**Table of longitudinal speed of sound and elastic constant C12 for crystals of space group P-3m1**

This table gives longitudinal speed of sound and elastic constant C12 for 15 crystals of space group P-3m1. Calculations done in SevenNet at the SevenNet-0 level.

```
crystal     longitudinal speed of sound (km/s)  C12 (GPa)
NbAl4C4                                  8.609     156.21
Ti2NbN3                                  7.953     185.66
NbCr2C3                                  7.742     308.25
Ba3Ti2SnO9                               6.688      93.61
GaMo4P2C                                 6.316     204.09
Fe8CoNi3                                 6.207     213.43
Ca3SeO2                                  5.724      56.62
Co2PtSi6                                 5.468     154.33
CoNiAsP                                  5.430     193.59
Ba3V2CdO9                                5.363      90.79
Ba3CdSb2O9                               5.338      70.45
Bi2O3                                    3.789     105.71
Cd2SnSe3                                 3.672      44.12
SnPb2S3                                  3.455      32.31
Mg3Bi2                                   2.719      23.62
```

For elastic constant C12, NbCr2C3 is at the top with 308.25 GPa and Mg3Bi2 at the bottom with 23.62 GPa. Most crystals here follow one pattern. The higher the longitudinal speed of sound, the higher the elastic constant C12. A few break it. Ba3Ti2SnO9 is an exception with respect to CoNiAsP. Its longitudinal speed of sound is higher (6.688 km/s against 5.430 km/s), but its elastic constant C12 is lower (93.61 GPa against 193.59 GPa). A further exception is NbAl4C4 versus Fe8CoNi3. NbAl4C4 has longitudinal speed of sound 8.609 km/s and elastic constant C12 156.21 GPa. Fe8CoNi3 has longitudinal speed of sound 6.207 km/s and elastic constant C12 213.43 GPa. The higher longitudinal speed of sound goes with the lower elastic constant C12 here too. Of these crystals, 3 contain carbon. Their elastic constants C12 average 222.85 GPa, against 105.35 GPa for the others. CoNiAsP and Ba3CdSb2O9 have nearly the same longitudinal speed of sound (5.430 km/s and 5.338 km/s). Their elastic constants C12 differ clearly: 193.59 GPa and 70.45 GPa.